Crystals that contain indium: minimum direct gaps

To get a feel for how such data can be read, we start from a table of 8 crystals that contain indium. Their minimum direct gaps were calculated with PBE+D3(BJ) in CP2K 2026.2. For these calculations we started from crystal structures that had been relaxed with PBE. One column needs no calculation at all: the mean atomic mass comes straight from the formula of each crystal.

```
crystal     structure  minimum direct gap (eV)  mean atomic mass (u)
AlGaIn2P4          Pm                    1.041                 56.28
GaIn4P5           R3m                    0.348                 68.39
Zn2Al3InO8         Cm                    2.104                 32.47
GaInO3         I4/mcm                    0.429                 46.51
ZnIn2Se4        I-42m                    0.822                 87.27
AlInO3           R-3c                    1.975                 37.96
GaInO3       P6_3/mmc                    1.485                 46.51
In2O3            R-3c                    0.980                 55.53
```

If we sort the table by minimum direct gap, Zn2Al3InO8 comes out on top with 2.104 eV, and GaIn4P5 sits at the bottom with 0.348 eV. There is a clear inverse trend between the mean atomic mass and the minimum direct gap. On the whole, the crystals with a higher mean atomic mass show a smaller minimum direct gap. Not every pair follows the trend, however. AlGaIn2P4 has a higher mean atomic mass than GaInO3 (I4/mcm), with 56.28 u compared with 46.51 u, but its minimum direct gap of 1.041 eV is larger than the 0.429 eV of GaInO3 (I4/mcm).